The table lists 10 crystals that contain sulfur with their mean nearest-neighbour distance and maximum zone-centre phonon frequency without LO shift. We calculate all values with PET-OMat-S in UPET 0.3.1.

| crystal | structure | mean nearest-neighbour distance (Å) | max. phonon at Γ, no LO shift (cm⁻¹) |
|---|---|---|---|
| PbS | rock salt | 3.0015 | 42.04 |
| Cd2Sn2TeS3 | Pmmm | 2.8513 | 216.21 |
| CaS | rock salt | 2.8583 | 216.76 |
| Co2SeS | P-6m2 | 2.3813 | 234.39 |
| Sc2Ge2Te3S2 | Cm | 2.6526 | 264.47 |
| Zn2Pb2TeS3 | P3m1 | 2.6100 | 266.01 |
| Ge4SnTe2S3 | I4mm | 2.6504 | 281.15 |
| Zn3CdSeS3 | P3m1 | 2.3901 | 324.07 |
| MgHg4S5 | I-4m2 | 2.5588 | 327.74 |
| NiS3 | Pmmm | 2.4131 | 340.23 |

At the top of the mean nearest-neighbour distance scale stands PbS, with 3.0015 Å. At the bottom stands Co2SeS, with 2.3813 Å. The table shows a trend. The mean nearest-neighbour distance is usually smaller in crystals whose maximum zone-centre phonon frequency without LO shift is higher. An exception is Ge4SnTe2S3 against Co2SeS: Ge4SnTe2S3 has the higher maximum zone-centre phonon frequency without LO shift of the two (281.15 cm⁻¹ against 234.39 cm⁻¹), yet its mean nearest-neighbour distance of 2.6504 Å is larger than that of Co2SeS (2.3813 Å).